Selected crystals of three elements: calculated minimum direct gap, volume per atom and maximum zone-centre phonon frequency without LO shift

The 12 crystals of three elements below are listed with their minimum direct gap, volume per atom and maximum zone-centre phonon frequency without LO shift, computed by PBEsol+D3(BJ) in the unnamed plane-wave code.

| crystal | minimum direct gap (eV) | volume per atom (Å³) | max. phonon at Γ, no LO shift (cm⁻¹) |
|---|---|---|---|
| Sb2Te2S (R3m) | 0.248 | 26.971 | 212.38 |
| WMoS4 (P-6m2) | 1.658 | 16.412 | 476.73 |
| Mg2Al2Se5 (P-3m1) | 1.336 | 22.013 | 479.58 |
| AlCuS2 (P6_3/mmc) | 1.474 | 17.639 | 517.29 |
| AlAuS2 (P6_3/mmc) | 1.593 | 18.382 | 522.38 |
| KNbO3 (P4mm) | 2.430 | 12.549 | 577.90 |
| Mg2ZnO3 (P-3m1) | 3.322 | 9.238 | 628.02 |
| Mg2SnO4 (spinel) | 2.100 | 11.073 | 718.17 |
| Mg2TiO4 (spinel) | 4.606 | 10.289 | 782.39 |
| AlAgO2 (P6_3/mmc) | 2.709 | 10.721 | 800.39 |
| Mg2SiO4 (spinel) | 5.127 | 9.240 | 824.93 |
| AlCuO2 (P6_3/mmc) | 2.464 | 9.696 | 853.15 |

The maximum zone-centre phonon frequency without LO shift is highest for AlCuO2 and lowest for Sb2Te2S, at 853.15 cm⁻¹ and 212.38 cm⁻¹ respectively. The table shows a broad inverse relation between maximum zone-centre phonon frequency without LO shift and volume per atom: a higher maximum zone-centre phonon frequency without LO shift usually accompanies a smaller volume per atom. An exception is AlAgO2: its maximum zone-centre phonon frequency without LO shift is higher than that of Mg2ZnO3 (800.39 cm⁻¹ against 628.02 cm⁻¹), yet its volume per atom is larger (10.721 Å³ against 9.238 Å³). Averaged over the 7 crystals that contain oxygen, the maximum zone-centre phonon frequency without LO shift is 740.71 cm⁻¹. The average over the others is 441.67 cm⁻¹.